**Computed densities of states near the Fermi level for crystals of space group Cmmm**

Below are 9 crystals of space group Cmmm with their densities of states near the Fermi level. The values come from calculations with revPBE, run in SIESTA 5.4.2. All calculations start from structures relaxed with PBE. The mean atomic mass is not a calculated result. It follows from the formula.

```
crystal   DOS within 0.2 eV of the Fermi level (states/eV per atom)  mean atomic mass (u)
LaNiHgSi                                                      0.680                 106.6
Co3Rh                                                         1.285                  69.9
MnFe2                                                         1.071                  55.5
ZrMo3N4                                                       0.648                  54.4
ZrTi3N4                                                       0.423                  36.4
TiNbO4                                                        0.586                  34.1
TiAl2                                                         0.444                  33.9
Al5Ni                                                         0.451                  32.3
Cr2AlB2                                                       0.501                  30.5
```

At 1.285 states/eV per atom, the density of states near the Fermi level of Co3Rh is the highest here. The density of states near the Fermi level of ZrTi3N4, 0.423 states/eV per atom, is the lowest. Most pairs of crystals follow one pattern. The one with the higher mean atomic mass also has the higher density of states near the Fermi level. One exception is ZrTi3N4 against Cr2AlB2. ZrTi3N4 has the higher mean atomic mass (36.4 u against 30.5 u), but its density of states near the Fermi level is lower: 0.423 states/eV per atom against 0.501 states/eV per atom. The mean density of states near the Fermi level is 0.465 states/eV per atom for the 3 crystals that contain aluminium and 0.782 states/eV per atom for the rest.